The table below lists the maximum shift of a host atom and outward shift of the neighbours of 17 germanium vacancies in crystals that contain germanium. All values were calculated with PBEsol in GPAW 26.7.0.

| crystal | crystal structure | defect | max. shift of a host atom (Å) | mean outward shift of neighbours (Å) |
|---|---|---|---|---|
| Mg2Ge | antifluorite | Ge vacancy, cell of 23 atoms | 0.050 | -0.05 |
| Cs2GeCl6 | Fm-3m | Ge vacancy, cell of 35 atoms | 0.715 | -0.05 |
| SiGe | Cm | Ge vacancy (site 6 of 6), cell of 23 atoms | 0.384 | -0.17 |
| Si3Ge7 | Imm2 | Ge vacancy (site 1 of 4), cell of 29 atoms | 2.223 | -0.62 |
| Si5Ge3 | R3m | Ge vacancy (site 3 of 3), cell of 31 atoms | 0.304 | -0.20 |
| Si2GeC | P3m1 | Ge vacancy, cell of 35 atoms | 0.532 | -0.40 |
| SiGe5Sn2 | P3m1 | Ge vacancy (site 5 of 5), −2.4% biaxial strain in the (0001) plane, cell of 31 atoms | 1.921 | -0.54 |
| Si4Ge7Sn | P3m1 | Ge vacancy (site 2 of 7), cell of 35 atoms | 0.509 | -0.45 |
| Ge3C | P3m1 | Ge vacancy (site 2 of 6), cell of 31 atoms | 0.625 | -0.45 |
| SiGe9 | R3m | Ge vacancy (site 1 of 9), cell of 29 atoms | 0.432 | -0.37 |
| SiGe2 | P3m1 | Ge vacancy (site 6 of 8), cell of 35 atoms | 0.514 | -0.48 |
| Si3Ge2 | Cm | Ge vacancy (next to 4 Si), cell of 29 atoms | 0.331 | -0.29 |
| SiGe7 | P-4m2 | Ge vacancy (site 1 of 4), cell of 31 atoms | 0.475 | -0.38 |
| Si4Ge3Sn | P3m1 | Ge vacancy (next to 4 Ge), cell of 31 atoms | 0.323 | -0.21 |
| SiGe3 | C2/m | Ge vacancy (site 2 of 3), cell of 31 atoms | 0.446 | -0.38 |
| SiGe15 | P3m1 | Ge vacancy (site 9 of 15), cell of 47 atoms | 0.591 | -0.47 |
| SiGe5 | Imm2 | Ge vacancy (next to 4 Ge), +1% biaxial strain in the (001) plane, cell of 29 atoms | 0.424 | -0.34 |

The maximum shift of a host atom runs from 0.050 Å for the Ge vacancy in Mg2Ge up to 2.223 Å for the Ge vacancy in Si3Ge7. There is a tendency here: a larger outward shift of the neighbours usually goes along with a smaller maximum shift of a host atom. Here is one case that does not fit: the outward shift of the neighbours is -0.05 Å for the Ge vacancy in Cs2GeCl6 and -0.38 Å for the Ge vacancy in SiGe3, while the maximum shift of a host atom is 0.715 Å for the Ge vacancy in Cs2GeCl6 and 0.446 Å for the Ge vacancy in SiGe3, so the Ge vacancy in Cs2GeCl6 has the larger maximum shift of a host atom of the two.